Minimum direct gap and formation energy of crystals of space group P3m1

We calculated the minimum direct gap and formation energy of 9 crystals of space group P3m1 with PBE. The calculations used CP2K 2026.2. The table gives the results.

```
crystal	minimum direct gap (eV)	formation energy (eV/atom)
YGaSb2	0.26	-0.30
Si5Sn	0.35	0.13
ZrSi7C8	1.01	-0.18
YGa7P8	1.03	-0.49
ScBiO3	1.17	-2.08
MgZnSe2	1.52	-0.94
Al6As5P	1.65	-0.50
Sc2GaN3	2.05	-1.24
LaSc2AlO6	3.19	-2.98
```

In most cases, a larger minimum direct gap goes with a lower formation energy. An exception is Al6As5P. Its minimum direct gap of 1.65 eV is larger than the 1.17 eV of ScBiO3. Its formation energy of -0.50 eV/atom is higher than the -2.08 eV/atom of ScBiO3. The formation energy is highest for Si5Sn, at 0.13 eV/atom, and lowest for LaSc2AlO6, at -2.98 eV/atom. For the 3 crystals that contain scandium, the formation energy averages -2.10 eV/atom. The remaining crystals average -0.38 eV/atom.